Below are 18 crystals of space group R3m. Their Fermi velocity and density were calculated using rev-vdW-DF2 as implemented in VASP.

| crystal | mean Fermi velocity (×10⁵ m/s) | density (g/cm³) |
|---|---|---|
| ReTeSe | 2.67 | 9.686 |
| NiPtTeS | 4.59 | 8.739 |
| GaAuIN | 6.08 | 7.990 |
| AlAuIN | 6.35 | 7.385 |
| Mn2BiBr | 2.44 | 7.365 |
| CuPbTeS | 6.02 | 7.208 |
| MoGeSnC | 3.81 | 6.868 |
| Ni2AsI | 2.61 | 6.622 |
| GeSnC2 | 4.22 | 6.291 |
| ZrBeTeC | 3.70 | 5.973 |
| InBSbP | 8.35 | 5.759 |
| Mn2SbBr | 2.42 | 5.756 |
| TiVCN | 4.21 | 5.598 |
| GaBSbP | 8.96 | 5.181 |
| Mn2AsBr | 2.45 | 5.167 |
| InSbAsP | 4.42 | 4.689 |
| AlInBrN | 5.34 | 4.608 |
| AlCuBrN | 3.04 | 4.516 |

In this table there is no clear relation between Fermi velocity and density. Down the group the Fermi velocity goes up and down: Mn2AsBr 2.45 ×10⁵ m/s, Mn2SbBr 2.42 ×10⁵ m/s, Mn2BiBr 2.44 ×10⁵ m/s. At the top end, GaBSbP reaches a Fermi velocity of 8.96 ×10⁵ m/s, and at the bottom end Mn2SbBr has 2.42 ×10⁵ m/s.